Crystals that contain nitrogen: density and effective electron mass

The table lists the density and effective electron mass of 9 crystals that contain nitrogen, calculated with PBE in VASP.

```json
[
  {"crystal": "Nb3Al2GaN8 (Pm)", "density (g/cm³)": 4.37, "electron mass (mₑ)": 1.06},
  {"crystal": "Al2GaBN4 (Ama2)", "density (g/cm³)": 4.13, "electron mass (mₑ)": 0.51},
  {"crystal": "AlCuSi2N4 (I-4)", "density (g/cm³)": 4.20, "electron mass (mₑ)": 0.41},
  {"crystal": "Al3Ga2BN6 (P31m)", "density (g/cm³)": 4.33, "electron mass (mₑ)": 0.29},
  {"crystal": "YGa3N4 (Pc)", "density (g/cm³)": 5.58, "electron mass (mₑ)": 0.21},
  {"crystal": "YAl2InN4 (Pm)", "density (g/cm³)": 4.84, "electron mass (mₑ)": 0.21},
  {"crystal": "Ge5SnN8 (R-3m)", "density (g/cm³)": 6.50, "electron mass (mₑ)": 0.15},
  {"crystal": "WN2 (Fd-3m)", "density (g/cm³)": 4.46, "electron mass (mₑ)": 0.15},
  {"crystal": "Lu2In3N5 (Immm)", "density (g/cm³)": 9.60, "electron mass (mₑ)": 0.07}
]
```

Of all entries, Lu2In3N5 has the highest density (9.60 g/cm³) and Al2GaBN4 the lowest (4.13 g/cm³). As a rule, where the density is higher, the effective electron mass is smaller.

Compare Nb3Al2GaN8 with AlCuSi2N4: density 4.37 g/cm³ against 4.20 g/cm³, effective electron mass 1.06 mₑ against 0.41 mₑ. The density of Nb3Al2GaN8 is higher, and still its effective electron mass is larger. Similar density does not mean similar effective electron mass: Nb3Al2GaN8 and Al3Ga2BN6 have 4.37 g/cm³ and 4.33 g/cm³, but 1.06 mₑ and 0.29 mₑ. The 5 crystals that contain aluminium have a mean density of 4.37 g/cm³, the others one of 6.54 g/cm³.

With PBE, calculated volumes usually exceed measured ones slightly, so densities come out slightly low.